Survey of band gap and effective electron mass across single layers that contain selenium

For 6 single layers that contain selenium, the band gap and effective electron mass were calculated with PBE using CP2K, and the results are collected in the table below. The crystal structures were relaxed beforehand with r2SCAN+D3(BJ), a different method from the one used for the values here.

```json
[
  {"crystal": "WMo2Se3S3", "band gap (eV)": 1.61, "electron mass (mₑ)": 0.46},
  {"crystal": "WMoSeS3", "band gap (eV)": 1.72, "electron mass (mₑ)": 0.40},
  {"crystal": "WMoSe2S2", "band gap (eV)": 1.62, "electron mass (mₑ)": 0.40},
  {"crystal": "Zr2HfSe6", "band gap (eV)": 0.60, "electron mass (mₑ)": 0.36},
  {"crystal": "W3SeS5", "band gap (eV)": 1.82, "electron mass (mₑ)": 0.31},
  {"crystal": "W2TeSe3", "band gap (eV)": 1.45, "electron mass (mₑ)": 0.40}
]
```

There is no evident trend linking the effective electron mass to the band gap across these entries. If the table is divided according to whether the crystals contain molybdenum, the 3 that do have a mean effective electron mass of 0.42 mₑ and the rest 0.36 mₑ.